# Results for crystals of space group P4/mmm that contain oxygen: formation energy and maximum zone-centre phonon frequency without LO shift

The table gives formation energy and maximum zone-centre phonon frequency without LO shift for 10 crystals of space group P4/mmm that contain oxygen, calculated with PBEsol in VASP 6.6.1.

| crystal | formation energy (eV/atom) | max. phonon at Γ, no LO shift (cm⁻¹) |
|---|---|---|
| FePbO2 | −0.997 | 292 |
| ScTaSn2O6 | −2.324 | 767 |
| CsLiTa2O6 | −2.564 | 846 |
| LuSc2BiO6 | −2.581 | 796 |
| KNaTa2O6 | −2.736 | 880 |
| La2ZnSiO6 | −2.862 | 891 |
| NaScTi2O6 | −2.897 | 838 |
| HfTaO4 | −3.012 | 586 |
| RbScHf2O6 | −3.104 | 696 |
| BaSrHfTiO6 | −3.350 | 799 |

The maximum zone-centre phonon frequency without LO shift and the formation energy appear unrelated across this table. La2ZnSiO6 has the highest maximum zone-centre phonon frequency without LO shift in the table, at 891 cm⁻¹, and FePbO2 the lowest, at 292 cm⁻¹.

Calculations of this kind do not show whether all of these crystals can be made. Some exist only on paper.